The table lists volume per atom and band gap on the k-point mesh for 11 crystals of space group Pbam, calculated with PBE+U in VASP. A gap below 0.1 eV counts as zero.

\begin{tabular}{lrr}
\hline
crystal & volume per atom (Å³) & gap on the k-point mesh (eV) \\
\hline
Y2Cr2Al2O9 & 12.5 & 3.0 \\
Gd2InPt2 & 23.5 & 0.0 \\
KCrOF3 & 15.9 & 1.1 \\
Y2Fe2O5 & 12.4 & 2.0 \\
Mn4Sb2O9 & 13.9 & 0.0 \\
CsMnOF3 & 17.6 & 0.0 \\
Cr2Ga2In2O9 & 12.7 & 0.0 \\
Eu2Sc2Ni7Ge2 & 16.3 & 0.0 \\
Gd5Al2Ni2 & 23.6 & 0.0 \\
V2Ga2Bi2O9 & 14.1 & 1.6 \\
Sr3Eu2Mg2P6 & 26.2 & 0.0 \\
\hline
\end{tabular}

Where the volume per atom is larger, the band gap on the k-point mesh is smaller in most cases. KCrOF3 and Cr2Ga2In2O9 run against this: KCrOF3 has the larger volume per atom (15.9 Å³ against 12.7 Å³), yet its band gap on the k-point mesh is larger, 1.1 eV against 0.0 eV. The volume per atom ranges from 12.4 Å³ for Y2Fe2O5 to 26.2 Å³ for Sr3Eu2Mg2P6. Some of these crystals exist only on paper, and the calculations do not tell which of them can be made.